Table of c-axis thermal expansion coefficient at 300 K and maximum zone-centre phonon frequency without LO shift for crystals of three elements

For 15 crystals of three elements, the c-axis thermal expansion coefficient at 300 K and maximum zone-centre phonon frequency without LO shift were calculated with PBEsol, using VASP. The table collects the results.

```
crystal   structure  c-axis thermal expansion coefficient at 300 K (×10⁻⁶/K)  max. phonon at Γ, no LO shift (cm⁻¹)
Cs2PdC2       P-3m1                                                     −8.9                                1823.7
CoPdO2         R-3m                                                      4.7                                 690.7
TiNbC2        P-6m2                                                      5.3                                 661.5
Sr2IN          R-3m                                                     16.8                                 351.1
BaLiSb     P6_3/mmc                                                     −1.7                                 333.9
In3AsP2        P3m1                                                      4.7                                 320.6
SrClF        P4/nmm                                                     13.4                                 311.0
Al2CuAg       P-6m2                                                      9.7                                 287.8
Cd2SnS3       P-3m1                                                     27.0                                 251.6
Ca2AsI         R-3m                                                     25.5                                 230.3
SrZn2As2      P-3m1                                                     17.4                                 197.5
BaAgAs        P-6m2                                                     20.8                                 172.6
SrCd2As2      P-3m1                                                     20.0                                 169.5
LuTlSe2        R-3m                                                     25.3                                 165.2
BaAuSb     P6_3/mmc                                                     19.5                                 142.3
```

Crystals with a higher maximum zone-centre phonon frequency without LO shift mostly have a smaller c-axis thermal expansion coefficient at 300 K. Compare Cd2SnS3 with BaAuSb: a higher maximum zone-centre phonon frequency without LO shift for Cd2SnS3 (251.6 cm⁻¹ against 142.3 cm⁻¹) comes with a larger c-axis thermal expansion coefficient at 300 K (27.0 ×10⁻⁶/K against 19.5 ×10⁻⁶/K). Ca2AsI and SrCd2As2 also break the trend. The maximum zone-centre phonon frequency without LO shift of Ca2AsI is higher (230.3 cm⁻¹ vs. 169.5 cm⁻¹), but its c-axis thermal expansion coefficient at 300 K is larger (25.5 ×10⁻⁶/K vs. 20.0 ×10⁻⁶/K).